**Mean nearest-neighbour distance, maximum zone-centre phonon frequency without LO shift and minimum direct gap across crystals of two elements**

Here we give the mean nearest-neighbour distance, maximum zone-centre phonon frequency without LO shift and minimum direct gap for 13 crystals of two elements. These are calculated values, obtained with rev-vdW-DF2 in CP2K 2026.2.

| crystal | mean nearest-neighbour distance (Å) | max. phonon at Γ, no LO shift (cm⁻¹) | minimum direct gap (eV) |
|---|---|---|---|
| SiSn (wurtzite) | 2.6313 | 334.73 | 0.19 |
| K3Bi (Fm-3m) | 3.7517 | 112.31 | 0.21 |
| SiGe (wurtzite) | 2.4245 | 395.54 | 0.43 |
| SiGe (P3m1) | 2.4031 | 480.15 | 0.47 |
| HgTe (P3_221) | 2.7982 | 158.95 | 0.57 |
| HgSe (P3_221) | 2.5969 | 202.13 | 0.60 |
| HgS (P3_221) | 2.4392 | 313.49 | 1.08 |
| HfS3 (P2_1/m) | 2.3420 | 496.17 | 1.32 |
| MoSe2 (P6_3/mmc) | 2.5492 | 343.88 | 1.40 |
| TiO2 (I4_1/amd) | 1.9430 | 617.83 | 2.37 |
| CdF2 (fluorite) | 2.3608 | 295.66 | 3.38 |
| SiO2 (I4/mcm) | 1.6677 | 1008.00 | 5.24 |
| CaF2 (fluorite) | 2.3738 | 315.15 | 7.29 |

In this set, a larger mean nearest-neighbour distance generally comes with a lower maximum zone-centre phonon frequency without LO shift, although the relation is not strict. MoSe2 goes against the trend when set beside CdF2. Its mean nearest-neighbour distance is larger, 2.5492 Å against 2.3608 Å, while its maximum zone-centre phonon frequency without LO shift is higher, 343.88 cm⁻¹ against 295.66 cm⁻¹. SiSn and HgS also go against the tendency: SiSn has the larger mean nearest-neighbour distance (2.6313 Å against 2.4392 Å), yet its maximum zone-centre phonon frequency without LO shift is higher than that of HgS (334.73 cm⁻¹ against 313.49 cm⁻¹).